## A table of electron affinity, mean nearest-neighbour distance, surface energy and band gap for films that contain barium

The electron affinity, mean nearest-neighbour distance, surface energy and band gap shown for these 13 films that contain barium are calculated values, obtained with HSE06 in the unnamed plane-wave code.

```
crystal         crystal structure    film  electron affinity (eV)  mean nearest-neighbour distance (Å)  surface energy (J/m²)  band gap (eV)
BaY2NiO5(100)                Immm   3.7 Å                    1.51                                2.169                    1.0            3.5
Ba2ZrO4(100)               I4/mmm  10.4 Å                    0.90                                2.229                    0.9            3.6
Ba2Sn3O8(110)                C2/m  17.1 Å                    2.27                                2.117                    0.8            3.6
Ba2MgAs2(100)              Cmc2_1   9.1 Å                    2.49                                2.850                    0.8            1.0
Ba3Lu2O6(101)              I4/mmm  12.6 Å                    1.07                                2.248                    0.6            3.9
Ba4P2O(110)                  Cmce  13.0 Å                    1.24                                2.810                    0.6            1.4
Ba3MoO6(010)                 C2/m   6.0 Å                    1.50                                2.099                    0.5            3.6
Ba2HfSe4(100)              I4/mmm  12.8 Å                    3.47                                2.778                    0.4            1.4
Ba3ZnN2O(110)              P4/mmm   8.6 Å                    1.38                                2.263                    0.4            1.4
BaMoO4(001)                I4_1/a   6.3 Å                    2.19                                1.914                    0.3            5.7
Ba2CuP2O8(001)               C2/m  13.2 Å                    3.02                                1.732                    0.3            3.6
BaMgF4(010)                Cmc2_1  21.9 Å                    0.85                                2.080                    0.3            8.6
BaTiS4(001)                  C2/c  13.9 Å                    3.50                                2.311                    0.3            2.3
```

- Ba2CuP2O8(001) has the smallest mean nearest-neighbour distance in the set, 1.732 Å, while that of Ba2MgAs2(100) is the largest, at 2.850 Å.
- As a rule, though not without exceptions, the band gap is smaller where the mean nearest-neighbour distance is larger.
- The rule does not hold for every pair. Ba3Lu2O6(101) has a larger mean nearest-neighbour distance than Ba2Sn3O8(110) (2.248 Å against 2.117 Å), yet a larger band gap (3.9 eV against 3.6 eV).